Results for point defects in crystals that contain nitrogen: distance to the site's neighbours and change in volume per atom

We computed the distance to the site's neighbours and change in volume per atom of 10 point defects in crystals that contain nitrogen at the PET-OMat-S level in UPET, and the table gathers the values.

```
crystal,crystal structure,defect,mean distance to neighbours (Å),change in volume (%)
Y2Sc3N5,Immm,20% C,2.3798,2.267
TaNbCN,P3m1,11.1% H,2.3082,0.207
AlN,wurtzite,"2.78% Pb, +1% biaxial strain in the (0001) plane",2.1403,0.964
Zr2HfCN2,P3m1,12.5% P,2.4665,4.190
Ta2Nb3N5,P-6m2,20% C,2.2439,1.081
AlB3N4,P-4m2,8.33% Hg,2.0268,9.002
AlGa5N6,R3,8.33% O,2.0408,0.863
Ti3CN2,P-3m1,5.56% B,2.1648,0.608
Al5InN6,P3m1,16.7% C,2.0097,2.815
Al3Ga2N5,R-3m,25% Mg,2.1882,0.743
```

Knowing the change in volume per atom of a crystal in this set says little about its distance to the site's neighbours. Looking at the distance to the site's neighbours, the largest value belongs to Zr2HfCN2 with 12.5% P (2.4665 Å) and the smallest to Al5InN6 with 16.7% C (2.0097 Å). Averaged over the 5 crystals that contain aluminium, the distance to the site's neighbours is 2.0812 Å. For the remaining crystals it is 2.3126 Å.